We calculated the density of states near the Fermi level, surface energy and mean nearest-neighbour distance of 9 films with (110) faces with r2SCAN, using the unnamed plane-wave code. The results are collected in the table.

```
crystal,crystal structure,film,DOS within 0.2 eV of the Fermi level (states/eV per atom),surface energy (J/m²),mean nearest-neighbour distance (Å)
Mg2ZnAg(110),Heusler,7.0 Å,0.38,0.9,2.82
Ti2TaBi(110),P4/mmm,12.3 Å,0.81,1.3,2.80
LaPt2Si2(110),P4/nmm,8.5 Å,0.27,1.3,2.56
MnAl2Ni(110),P4/mmm,4.0 Å,0.53,1.7,2.49
Al2NiCu(110),P4/mmm,4.1 Å,0.34,1.5,2.46
WP2(110),C2/m,8.7 Å,0.45,1.4,2.37
NbC(110),rock salt,9.4 Å,0.38,3.1,2.16
TaMoN(110),P4/nmm,8.7 Å,0.42,2.6,2.15
WMoN(110),P2/m,7.4 Å,0.59,2.5,2.10
```

- Crystals with a higher surface energy mostly had a smaller mean nearest-neighbour distance, though not in every case.
- The trend did not hold for MnAl2Ni(110) and WP2(110): MnAl2Ni(110) had the higher surface energy (1.7 J/m², against 1.4 J/m² for WP2(110)), but its mean nearest-neighbour distance, 2.49 Å, was larger than that of WP2(110), 2.37 Å.
- The surface energy was highest for NbC(110) (3.1 J/m²) and lowest for Mg2ZnAg(110) (0.9 J/m²).